### Basal-plane phonon-limited resistivity at 300 K and mean nearest-neighbour distance of crystals of space group P-31m, calculated

Scope: 14 crystals of space group P-31m. Quantities: basal-plane phonon-limited resistivity at 300 K and mean nearest-neighbour distance. All were calculated with r2SCAN in the unnamed code.

| crystal | basal-plane phonon-limited resistivity at 300 K (μΩ cm) | mean nearest-neighbour distance (Å) |
|---|---|---|
| V6CN2 | 35 | 1.9874 |
| Mo2N | 54 | 2.0684 |
| Ti2N | 106 | 2.0852 |
| Ti6O | 92 | 2.0877 |
| W2C | 48 | 2.0995 |
| Mo2C | 48 | 2.1027 |
| Ta2N | 41 | 2.1462 |
| Ta6CN2 | 35 | 2.1594 |
| Nb2N | 37 | 2.1602 |
| Nb6CN2 | 28 | 2.1696 |
| Ta2C | 36 | 2.1788 |
| Nb2C | 42 | 2.1883 |
| Sc6O | 144 | 2.2413 |
| Y6O | 145 | 2.4476 |

The mean nearest-neighbour distance of Y6O is the largest in the set (2.4476 Å). The mean nearest-neighbour distance of V6CN2 is the smallest (1.9874 Å). There is no clear trend between the basal-plane phonon-limited resistivity at 300 K and the mean nearest-neighbour distance here. V6CN2 1.9874 Å, Nb6CN2 2.1696 Å, Ta6CN2 2.1594 Å: one element steps down its group, but the mean nearest-neighbour distance is not monotonic.